Crystals that contain boron and their formation energy and density

This table covers 12 crystals that contain boron. Their formation energy and density were calculated with PBE using VASP. Only the formula is needed for the mean atomic mass, which is therefore not a result of the calculations. With PBE, volumes tend to come out slightly above measured values, and densities slightly below. Some of these crystals exist only on paper, and calculations like these do not tell whether all of them can be made.

```
crystal      structure  formation energy (eV/atom)  density (g/cm³)  mean atomic mass (u)
TaWB2             R-3m                       -0.43           13.800                 96.60
InBSbP            Pmm2                        0.18            5.249                 69.59
AlBAs2            C2/m                        0.00            4.192                 46.91
HfVB4             Immm                       -0.81            8.389                 45.45
AlGa2BAs2N2       P3m1                       -0.18            4.921                 44.39
FeNi3B3             Cc                       -0.25            7.348                 37.76
B3SbN2           I-4m2                        0.10            5.057                 30.37
YAlBN3            P3m1                       -0.70            4.089                 28.12
Ba2MgB6O12         R-3                       -2.66            3.663                 26.47
BaB2C6            Amm2                       -0.24            3.124                 25.67
Al3InB2N6           P1                       -0.87            4.069                 25.12
TiAlB4            Pmmm                       -0.51            3.856                 19.68
```

In this set the density is highest for TaWB2 (13.800 g/cm³) and lowest for BaB2C6 (3.124 g/cm³). A higher density goes, on the whole, with a higher mean atomic mass. Against the trend, FeNi3B3 combines a higher density than AlBAs2 (7.348 g/cm³ versus 4.192 g/cm³) with a lower mean atomic mass (37.76 u versus 46.91 u). Density is mean atomic mass over volume per atom. The atoms of AlBAs2 are heavier than those of FeNi3B3, but each takes up 18.6 Å³ rather than 8.5 Å³, so AlBAs2 ends up less dense.